Calculated band gap, bulk modulus, shear modulus and lattice parameter a for crystals with the zinc-blende structure

This entry lists 6 crystals with the zinc-blende structure together with their band gap, bulk modulus, shear modulus and lattice parameter a, which I obtained from PBEsol calculations in VASP 6.6.1.

| crystal | band gap (eV) | bulk modulus (GPa) | shear modulus (GPa) | a (Å) |
|---|---|---|---|---|
| CuS | 0.00 | 97 | 15.5 | 5.13 |
| AuS | 0.00 | 90 | 6.9 | 5.56 |
| AgS | 0.00 | 73 | 4.7 | 5.58 |
| AlAs | 1.34 | 72 | 39.4 | 5.68 |
| AgI | 1.20 | 34 | 6.4 | 6.45 |
| YSb | 1.35 | 40 | 2.2 | 6.86 |

There is a tendency for the lattice parameter a to be larger in crystals whose band gap is larger, but it does not hold for every pair. AlAs does not fit this: its band gap is larger than that of AgI (1.34 eV against 1.20 eV), yet its lattice parameter a is smaller (5.68 Å against 6.45 Å). The 3 crystals that contain sulfur have a mean band gap of 0.00 eV, the others one of 1.30 eV.

PBEsol usually gives band gaps below the measured values.